Computed distance to the site's neighbours and change in volume per atom for point defects in crystals that contain aluminium

Using mBEEF in VASP, distance to the site's neighbours and change in volume per atom were calculated for 6 point defects in crystals that contain aluminium, and the table gives the results.

| crystal | crystal structure | defect | mean distance to neighbours (Å) | change in volume (%) |
|---|---|---|---|---|
| Sr2TaAlO6 | Fm-3m | 16.7% S | 2.5485 | 30.363 |
| AlAs | zinc blende | 12.5% Bi | 2.6212 | 4.480 |
| AlPd | CsCl type | Pb-doped, cell of 32 atoms | 2.7853 | 2.637 |
| AlRu | CsCl type | In-doped, cell of 32 atoms | 2.7365 | 1.860 |
| NbAlRu2 | Heusler | Ga-doped, cell of 32 atoms | 2.6621 | 0.073 |
| Al3As2P | I-4m2 | Zn-doped, cell of 30 atoms | 2.4361 | 0.014 |

Across the table, the distance to the site's neighbours and the change in volume per atom vary without a clear connection. Sr2TaAlO6 with 16.7% S shows the largest change in volume per atom here (30.363 %), Zn-doped Al3As2P the smallest (0.014 %).